### Crystals of space group R3m that contain tellurium: density of states near the Fermi level and mean nearest-neighbour distance

The table lists density of states near the Fermi level and mean nearest-neighbour distance for 9 crystals of space group R3m that contain tellurium. All values were calculated with PBEsol in GPAW.

| crystal | DOS within 0.2 eV of the Fermi level (states/eV per atom) | mean nearest-neighbour distance (Å) |
|---|---|---|
| InAgTeS | 0.379 | 2.7549 |
| CdSnTeS | 0.134 | 2.8485 |
| ZnCuTeS | 0.386 | 2.3245 |
| CuSbTe2 | 0.444 | 2.6437 |
| InTe3 | 0.611 | 3.0339 |
| ZnSnTe3 | 0.439 | 2.8531 |
| NiTe | 0.545 | 2.4979 |
| InCuTe2 | 0.132 | 2.6145 |
| BeCdTeSe | 0.282 | 2.6266 |

At the top of the density of states near the Fermi level range is InTe3, with 0.611 states/eV per atom. At the bottom is InCuTe2, with 0.132 states/eV per atom. Knowing the mean nearest-neighbour distance of a crystal here says little about its density of states near the Fermi level. CdSnTeS and ZnSnTe3 have nearly the same mean nearest-neighbour distance: 2.8485 Å and 2.8531 Å. Their densities of states near the Fermi level differ clearly: 0.134 states/eV per atom and 0.439 states/eV per atom. These are calculated crystals. Some have not been made and exist only on paper. The calculations do not show which can be.